Below are 7 crystals of two elements. For each, the effective electron mass and maximum zone-centre phonon frequency without LO shift were calculated with r2SCAN, using VASP 6.6.1.

```
crystal  structure  electron mass (mₑ)  max. phonon at Γ, no LO shift (cm⁻¹)
CsI      rock salt               0.359                                 62.08
CdF2      fluorite               0.401                                318.88
CsH      rock salt               0.466                                401.60
K3Sb      P6_3/mmc               0.166                                134.63
AgCl     rock salt               0.286                                115.98
RbO           Immm               0.677                                833.23
KN3           R-3m               1.049                               2225.64
```

- The maximum zone-centre phonon frequency without LO shift reaches its maximum for KN3 and its minimum for CsI. The two values are 2225.64 cm⁻¹ and 62.08 cm⁻¹.
- On the whole, the maximum zone-centre phonon frequency without LO shift is higher where the effective electron mass is larger. This is a tendency, not a law.
- Not every pair follows this. CsI has an effective electron mass of 0.359 mₑ, and K3Sb one of 0.166 mₑ. The maximum zone-centre phonon frequency without LO shift of CsI is lower, however, at 62.08 cm⁻¹ compared with 134.63 cm⁻¹.